This entry covers 9 films that contain oxygen. Their band gap, electron affinity and ionisation energy come from MS2 calculations run in VASP. Each crystal structure had first been relaxed with PBE, and these calculations build on that.

\begin{tabular}{lrrrrr}
\hline
crystal & crystal structure & film & band gap (eV) & electron affinity (eV) & ionisation energy (eV) \\
\hline
BaO2(001) & I4/mmm & 13.8 Å & 2.747 & 1.8 & 4.56 \\
MgO(110) & rock salt & 12.0 Å & 2.286 & 2.5 & 4.76 \\
ScAlO3(001) & Pnma & 5.0 Å & 3.470 & 2.6 & 6.11 \\
TeO2(010) & P2\_12\_12\_1 & 10.2 Å & 3.031 & 3.0 & 5.98 \\
AlBiO3(11-20) & R3c & 10.8 Å & 2.417 & 3.4 & 5.82 \\
NaTaO3(100) & Cmcm & 3.6 Å & 3.151 & 3.5 & 6.63 \\
SiO2(100) & rutile & 10.6 Å & 5.053 & 3.8 & 8.90 \\
CaMoO4(001) & I4\_1/a & 11.6 Å & 3.472 & 4.2 & 7.65 \\
HfSiO4(010) & Cmmm & 13.1 Å & 1.808 & 5.6 & 7.38 \\
\hline
\end{tabular}

As a rule, the ionisation energy and the electron affinity go up together here, though not in every case. ScAlO3(001) does not fit this tendency. Its ionisation energy is higher than that of AlBiO3(11-20) (6.11 eV against 5.82 eV), yet its electron affinity is smaller (2.6 eV against 3.4 eV). The ionisation energy ranges from 4.56 eV for BaO2(001) up to 8.90 eV for SiO2(100).